## Computed band gaps for selected crystals that contain aluminium

We calculated the band gaps for 13 crystals that contain aluminium with r2SCAN+D3(BJ) in VASP. The results are given in the table. We took the crystal structures as previously relaxed with LDA. Unlike the other columns, the mean atomic mass was not calculated but taken from the chemical formula.

```json
[
  {"crystal": "AlIn6P7", "structure": "I-4m2", "band gap (eV)": 1.530, "mean atomic mass (u)": 66.62},
  {"crystal": "Ga3AlAs4", "structure": "Cm", "band gap (eV)": 1.233, "mean atomic mass (u)": 66.98},
  {"crystal": "AlIn6As7", "structure": "I-4m2", "band gap (eV)": 0.556, "mean atomic mass (u)": 88.60},
  {"crystal": "Al3GaAsP3", "structure": "R3m", "band gap (eV)": 1.678, "mean atomic mass (u)": 39.81},
  {"crystal": "Ga3AlN4", "structure": "Cm", "band gap (eV)": 3.055, "mean atomic mass (u)": 36.52},
  {"crystal": "AlGa3SbP3", "structure": "Pmm2", "band gap (eV)": 1.080, "mean atomic mass (u)": 56.35},
  {"crystal": "AlIn6Sb7", "structure": "I-4m2", "band gap (eV)": 0.536, "mean atomic mass (u)": 112.02},
  {"crystal": "AlIn6N7", "structure": "I-4m2", "band gap (eV)": 0.343, "mean atomic mass (u)": 58.14},
  {"crystal": "AlGa3SbAs3", "structure": "Pmm2", "band gap (eV)": 0.887, "mean atomic mass (u)": 72.83},
  {"crystal": "AlGa3P4", "structure": "Cm", "band gap (eV)": 1.769, "mean atomic mass (u)": 45.01},
  {"crystal": "AlGa3SbN3", "structure": "Pmm2", "band gap (eV)": 0.000, "mean atomic mass (u)": 49.99},
  {"crystal": "Al2AsN", "structure": "Pmn2_1", "band gap (eV)": 0.000, "mean atomic mass (u)": 35.72},
  {"crystal": "AlGa3Sb4", "structure": "Cm", "band gap (eV)": 0.549, "mean atomic mass (u)": 90.40}
]
```

Along the series AlIn6N7 0.343 eV, AlIn6P7 1.530 eV, AlIn6As7 0.556 eV, AlIn6Sb7 0.536 eV, where one element moved down its group, the band gap showed no steady trend. Sorting the crystals by band gap left their mean atomic mass values in no recognisable order.